This table lists the c-axis product of resistivity and mean free path, basal-plane Drude plasma energy and density of states near the Fermi level of 6 crystals of space group I4_1/amd. All values were calculated with PBE in Quantum ESPRESSO.

```
crystal,c-axis product of resistivity and mean free path (×10⁻¹⁶ Ω m²),basal-plane Drude plasma energy (eV),DOS within 0.2 eV of the Fermi level (states/eV per atom)
NbAl,8.6,3.6,0.57
TiAl,18.5,2.6,0.56
AlSb,10.6,9.0,0.53
Sn,9.6,9.2,0.50
Al,4.3,12.0,0.50
Si,6.3,10.5,0.36
```

A rough rule holds in this set. A higher basal-plane Drude plasma energy tends to come with a lower density of states near the Fermi level. Treat it as a tendency only. The trend does not hold for every pair. Compare NbAl with TiAl. The basal-plane Drude plasma energy of NbAl is 3.6 eV, that of TiAl is 2.6 eV. But the density of states near the Fermi level of NbAl is higher, at 0.57 states/eV per atom against 0.56 states/eV per atom. Which crystal has the highest basal-plane Drude plasma energy? It is Al, at 12.0 eV. The lowest belongs to TiAl, at 2.6 eV.